Here are calculated values for 6 crystals of two elements, covering maximum zone-centre phonon frequency without LO shift, electronic permittivity and formation energy, obtained with PBEsol using Quantum ESPRESSO.

```
crystal  structure  max. phonon at Γ, no LO shift (cm⁻¹)  electronic relative permittivity  formation energy (eV/atom)
B6Sb          R-3m                                 977.9                              8.54                       0.025
NaN3          C2/m                                2210.0                              2.37                      -0.177
B6P           R-3m                                1055.5                              7.61                      -0.291
Na2S      P6_3/mmc                                 273.4                              4.21                      -0.985
Hf3N4        I-43d                                 788.1                              6.44                      -1.559
CaCl2         Pnnm                                 248.3                              2.85                      -2.466
```

On the whole, a higher maximum zone-centre phonon frequency without LO shift goes along with a higher formation energy in this set. One pair that goes against the trend is NaN3 and B6Sb. The maximum zone-centre phonon frequency without LO shift is 2210.0 cm⁻¹ for NaN3 and 977.9 cm⁻¹ for B6Sb, while the formation energy is -0.177 eV/atom and 0.025 eV/atom, so the formation energy of NaN3 is lower despite its higher maximum zone-centre phonon frequency without LO shift. The formation energy is highest for B6Sb, at 0.025 eV/atom, and lowest for CaCl2, at -2.466 eV/atom.